Crystals that contain sulfur: band gaps

Using Quantum ESPRESSO 7.5 at the WC level, we have calculated the band gaps of 14 crystals that contain sulfur, and the table below sets them side by side. The geometries entering these calculations come from a prior relaxation with PBEsol. We should add that the mean atomic mass does not come from the calculations, since it is fixed by the chemical formula alone.

| crystal | band gap (eV) | mean atomic mass (u) |
|---|---|---|
| Mn2CrS3 (C2/m) | 0.0 | 43 |
| GaS (Pnnm) | 2.0 | 51 |
| CdCu3S4 (P3m1) | 0.0 | 54 |
| Zn2SeS (P-4m2) | 1.5 | 60 |
| Zn2SeS (F-43m) | 1.4 | 60 |
| CdZnS2 (P3m1) | 1.3 | 60 |
| Li2LaBiS4 (C2/m) | 1.8 | 61 |
| In2Ni3S2 (R-3m) | 0.0 | 67 |
| Mg3Hg2SeS4 (R3m) | 0.2 | 68 |
| Ta5NbCo2S12 (P321) | 0.0 | 75 |
| Cd4SeS3 (P-43m) | 0.8 | 78 |
| Cd2SeS (P-4m2) | 0.6 | 84 |
| ZnPb2SeS2 (P-3m1) | 0.0 | 104 |
| HgPb4SeS4 (Cm) | 0.4 | 124 |

Setting the band gap beside the mean atomic mass, we see no recognizable trend in the values of this table.